### Calculated mean nearest-neighbour distance and density of crystals of space group P3m1 that contain phosphorus

The following table gives the calculated mean nearest-neighbour distance and density of 10 crystals of space group P3m1 that contain phosphorus. The calculations were carried out with MACE-MPA-0 in MACE 0.3.16. The mean atomic mass is included for comparison. It is obtained from the formula rather than from the calculations.

```
crystal,mean nearest-neighbour distance (Å),mean atomic mass (u),density (g/cm³)
Li2Al2P2IBr,2.426,42,2.7
Al3In3P4N2,2.250,48,4.0
Ga6AsP5,2.390,54,4.2
Ga2AsP,2.416,61,4.6
K2Pb2SbP,3.069,108,4.9
AlGa5PN5,1.984,40,5.2
In2TlP3,2.590,88,5.4
MnCdPI,2.640,81,5.5
AlIn3PN3,2.133,56,5.5
Hg2PBr,2.743,128,7.8
```

The mean nearest-neighbour distance tends to be larger where the mean atomic mass is higher. Comparison of AlIn3PN3 with Li2Al2P2IBr shows a departure from this pattern. The mean atomic mass of AlIn3PN3 is higher (56 u compared with 42 u), whereas its mean nearest-neighbour distance is smaller (2.133 Å compared with 2.426 Å). Among the crystals listed, K2Pb2SbP has the largest mean nearest-neighbour distance, at 3.069 Å, whereas the smallest mean nearest-neighbour distance, 1.984 Å, belongs to AlGa5PN5.